## A table of band gaps for crystals that contain aluminium

The following table gives calculated values for the band gaps of 15 crystals that contain aluminium. The calculations were carried out in GPAW 26.7.0 with HSE06@PBE. All structures had been relaxed beforehand, using PBE. The column of mean atomic masses requires no calculation of this kind, since it is determined by the formula alone.

\begin{tabular}{lrr}
\hline
crystal & band gap (eV) & mean atomic mass (u) \\
\hline
AlGaCdS4 (I-4) & 3.332 & 48 \\
SrAl2SnO6 (P-3m1) & 2.553 & 36 \\
Al5InN6 (R32) & 3.292 & 28 \\
LaTa2AlS8 (Cm) & 1.890 & 65 \\
AlGaCd3SnO8 (Cm) & 2.062 & 49 \\
AlIn3P4 (Amm2) & 1.634 & 62 \\
Al4GaAsP4 (Cm) & 2.165 & 38 \\
Y3Al2BN6 (P3m1) & 2.794 & 35 \\
YAlGa2N4 (P-42m) & 2.505 & 39 \\
ZnAl2Se4 (I-4) & 3.033 & 62 \\
AlIn4P5 (I-4) & 1.589 & 64 \\
NbAlO4 (Cmmm) & 3.382 & 31 \\
AlGaS3 (R-3) & 2.310 & 39 \\
Al2AsP (Pmc2\_1) & 2.356 & 40 \\
Al2Ga6As7P (Cm) & 1.325 & 64 \\
\hline
\end{tabular}

The band gap ranges from 1.325 eV for Al2Ga6As7P to 3.382 eV for NbAlO4. There is a general tendency for the band gap to be smaller where the mean atomic mass is higher. Not every crystal fits this picture. For ZnAl2Se4 the mean atomic mass is 62 u, which is higher than the 38 u of Al4GaAsP4, but for Al4GaAsP4 the band gap is 2.165 eV, and that of ZnAl2Se4, 3.033 eV, is larger. If we separate the 5 crystals that contain phosphorus from the rest, we find an average band gap of 1.814 eV for this group and 2.715 eV for the remaining crystals.